**Crystals of four elements: calculated formation energy and volume per atom**

For 13 crystals of four elements I calculated the formation energy and volume per atom with PBE, using the unnamed plane-wave code. The results are in the table.

| crystal | formation energy (eV/atom) | volume per atom (Å³) |
|---|---|---|
| NaGdInHg (P4/nmm) | -0.3330 | 26.13 |
| HfTiCN (R3m) | -1.3241 | 11.08 |
| CsPH2O4 (P2_1/m) | -1.8307 | 15.47 |
| NaLaTa2O7 (I-4m2) | -2.9205 | 15.07 |
| CdSnTeSe (P3m1) | -0.3659 | 34.93 |
| Cd2Hg3Te3Se2 (Cm) | -0.3179 | 33.93 |
| BaTi2PbO6 (R3m) | -2.6963 | 13.16 |
| GaAuGeTe4 (Aem2) | -0.1178 | 32.09 |
| CdNi3Ge4S8 (Pm) | -0.1957 | 22.37 |
| ZrHf3In6Au6 (I-42m) | -0.2727 | 20.35 |
| Nb2WCN2 (P3m1) | -0.7558 | 10.84 |
| Pd7IrSi6Ge2 (Pm) | -0.5323 | 15.35 |
| Ti2NbMo3N6 (P3m1) | -0.7858 | 10.05 |

The smallest volume per atom belonged to Ti2NbMo3N6 (10.05 Å³) and the largest volume per atom to CdSnTeSe (34.93 Å³). Crystals with a larger volume per atom mostly had a higher formation energy as well. This did not hold for NaLaTa2O7 compared with Ti2NbMo3N6. With a larger volume per atom of 15.07 Å³ against 10.05 Å³, NaLaTa2O7 still had a lower formation energy, -2.9205 eV/atom against -0.7858 eV/atom. Taking only the 3 crystals that contain tellurium, I got a mean volume per atom of 33.65 Å³. The others gave a mean of 15.99 Å³.